# Calculated gap between filled and empty levels and maximum atomic spin moment for point defects in crystals that contain oxygen

Table of gap between filled and empty levels and maximum atomic spin moment for 10 point defects in crystals that contain oxygen. The calculations were done in VASP 6.6.1 with TASK. All geometries had been relaxed with HSE06 before this step.

| crystal | crystal structure | defect | gap between filled and empty levels (eV) | max. spin moment of an atom (μB) |
|---|---|---|---|---|
| MgMoO4 | C2/m | Ta-doped, cell of 24 atoms | 0.2 | 0.37 |
| Sc6TeO12 | R-3 | Pb-doped, cell of 38 atoms | 0.4 | 0.32 |
| LiTaO3 | R3c | Sc-doped, cell of 70 atoms | 0.6 | 0.51 |
| Nb2O5 | C2/c | Pt-doped, cell of 28 atoms | 0.6 | 0.60 |
| YTaO4 | C2/c | 25% Mo | 0.7 | 0.86 |
| KPH2O4 | Fdd2 | Ge-doped, cell of 32 atoms | 0.7 | 0.42 |
| In2O3 | R-3c | Cu-doped, cell of 30 atoms | 1.2 | 0.93 |
| Al2O3 | R-3c | Cu-doped, cell of 40 atoms | 1.5 | 0.98 |
| Sc2Ge2O7 | C2/m | P-doped, cell of 33 atoms | 1.5 | 0.40 |
| SiO2 | P6_322 | H-doped, cell of 36 atoms | 2.7 | 0.24 |

H-doped SiO2 comes out with the largest gap between filled and empty levels, 2.7 eV. The smallest gap between filled and empty levels belongs to Ta-doped MgMoO4, at 0.2 eV. Maximum atomic spin moment and gap between filled and empty levels look unrelated in this set, at least as far as we can tell from the table.